### Films that contain oxygen: band gap and mean nearest-neighbour distance

For 12 films that contain oxygen, we worked out the band gap and mean nearest-neighbour distance. The method was r2SCAN, and the program was the unnamed code. The table shows the values.

```
crystal,crystal structure,film,band gap (eV),mean nearest-neighbour distance (Å)
Al2O3(11-20),R3m,4.5 Å,3.62,1.762
ThSiO4(110),I4_1/amd,12.6 Å,4.79,1.755
Ca2Ge3O8(110),C2/m,10.3 Å,3.73,1.877
SnO2(100),rutile,7.2 Å,2.17,2.019
SiGeO4(010),P2_1/c,6.6 Å,3.83,1.753
Zr3HfO8(010),Immm,6.9 Å,4.39,1.990
ZrO2(110),P2_1/c,7.3 Å,4.31,2.024
AlInCu2O4(11-20),P-3m1,4.7 Å,0.55,1.852
BaO(001),rock salt,11.0 Å,2.46,2.577
MgTiO3(0001),R-3,9.2 Å,4.11,1.886
MgGeO3(0001),R-3,9.3 Å,4.58,1.889
LuGaO3(11-20),R3c,8.1 Å,3.10,1.935
```

Of all the crystals, ThSiO4(110) has the largest band gap (4.79 eV). AlInCu2O4(11-20) has the smallest band gap (0.55 eV). For these crystals, the mean nearest-neighbour distance does not follow the band gap in any clear way.